For 11 crystals that contain oxygen, the effective hole mass and effective electron mass were calculated with PBE+D3(BJ). The calculations were done in SIESTA. The table shows the results. The mean atomic mass column was not calculated. It comes from the formula of each crystal.

\begin{tabular}{lrrr}
\hline
crystal & hole mass (mₑ) & mean atomic mass (u) & electron mass (mₑ) \\
\hline
SiO2 (rutile) & 1.264 & 20.0 & 0.44 \\
CaCdSi2O6 (C2/c) & 2.304 & 30.5 & 0.41 \\
CaZn3O4 (P-43m) & 0.944 & 37.5 & 0.25 \\
MgZn6O7 (Imm2) & 0.562 & 37.8 & 0.18 \\
ZnO (wurtzite) & 0.491 & 40.7 & 0.16 \\
MgZn6CdO8 (Cm) & 0.546 & 41.1 & 0.17 \\
BaSr2Sn3O9 (P-3m1) & 1.026 & 54.2 & 0.13 \\
KAgO (I4/mmm) & 2.915 & 54.3 & 0.59 \\
Ba2SrSn3O9 (P-3m1) & 1.019 & 57.5 & 0.12 \\
SnO (Pmn2\_1) & 0.843 & 67.4 & 0.31 \\
Cd4S3O (P-43m) & 0.221 & 70.2 & 0.08 \\
\hline
\end{tabular}

The largest effective electron mass in the table belongs to KAgO (0.59 mₑ). The smallest effective electron mass belongs to Cd4S3O (0.08 mₑ). When the effective electron mass is larger, the effective hole mass is usually larger too. The trend does not hold for MgZn6O7 and BaSr2Sn3O9. MgZn6O7 has an effective electron mass of 0.18 mₑ, while BaSr2Sn3O9 has 0.13 mₑ. However, MgZn6O7 has an effective hole mass of 0.562 mₑ, which is smaller than the 1.026 mₑ of BaSr2Sn3O9.